Sheets that contain sulfur: mean nearest-neighbour distance and interlayer binding energy

Here is a table of 9 sheets that contain sulfur with their mean nearest-neighbour distance and interlayer binding energy, all calculated with PET-OMat-S+D3(BJ) in UPET 0.3.1.

| crystal | form | mean nearest-neighbour distance (Å) | binding energy of the two layers (J/m²) |
|---|---|---|---|
| Ga2SeS | parallel, S over Se | 2.4120 | 0.19 |
| HfSeS | turned 180°, Se over S | 2.5830 | 0.25 |
| GaInS2 | parallel, S over a hollow | 2.4466 | 0.28 |
| In2SeS | turned 180°, Se over a hollow | 2.6012 | 0.29 |
| PtSeS | parallel, Se over S | 2.4420 | 0.30 |
| WSeS | turned 180°, S over Se | 2.4537 | 0.38 |
| ZrS2 | parallel, S over a deeper S | 2.5597 | 0.39 |
| ScGaS3 | parallel, S over a deeper S | 2.3425 | 0.43 |
| MoTeS | parallel, Te over a hollow | 2.5151 | 0.62 |

In this table there is no clear relation between the mean nearest-neighbour distance and the interlayer binding energy. The interlayer binding energy is highest for MoTeS, with 0.62 J/m², and lowest for Ga2SeS, with 0.19 J/m².